The calculations used PBEsol+D3(BJ) in GPAW and cover 14 crystals that contain oxygen. For each, the table gives the minimum direct gap, density and formation energy.

| crystal | structure | minimum direct gap (eV) | density (g/cm³) | formation energy (eV/atom) |
|---|---|---|---|---|
| Ba2LiBrO6 | Fm-3m | 0.484 | 5.987 | -1.62 |
| AlInCu2O4 | P2/m | 1.219 | 5.983 | -1.55 |
| Ba2NaBrO6 | Fm-3m | 0.752 | 5.883 | -1.60 |
| ZnSnO2 | I4mm | 1.336 | 5.784 | -1.36 |
| KBa2BrO6 | Fm-3m | 1.531 | 5.583 | -1.55 |
| Li2CdGeO4 | C2/m | 2.225 | 5.512 | -1.77 |
| Li2ZnGeO4 | C2/m | 2.906 | 5.128 | -1.91 |
| MgSnO2 | I4mm | 2.045 | 4.404 | -1.92 |
| Li2MgGeO4 | C2/m | 3.588 | 4.207 | -2.28 |
| AlHO2 | Pnnm | 6.165 | 3.612 | -2.40 |
| AlHO2 | Pnma | 6.072 | 3.435 | -2.42 |
| AlHO2 | Pmmn | 5.327 | 3.204 | -2.34 |
| GeO2 | Fd-3m | 2.478 | 2.711 | -1.45 |
| CO2 | Fd-3m | 3.991 | 2.330 | -0.40 |

The density mostly decreases as the minimum direct gap increases, so a larger minimum direct gap usually means a lower density. The tendency does not hold for AlHO2 (Pnnm) and GeO2. Although AlHO2 (Pnnm) has a larger minimum direct gap, 6.165 eV compared with 2.478 eV, its density of 3.612 g/cm³ is higher than the 2.711 g/cm³ of GeO2. The same kind of deviation occurs for AlHO2 (Pnma) and CO2. AlHO2 (Pnma) shows the larger minimum direct gap of the two, 6.072 eV compared with 3.991 eV. Its density is still higher than that of CO2, 3.435 g/cm³ compared with 2.330 g/cm³.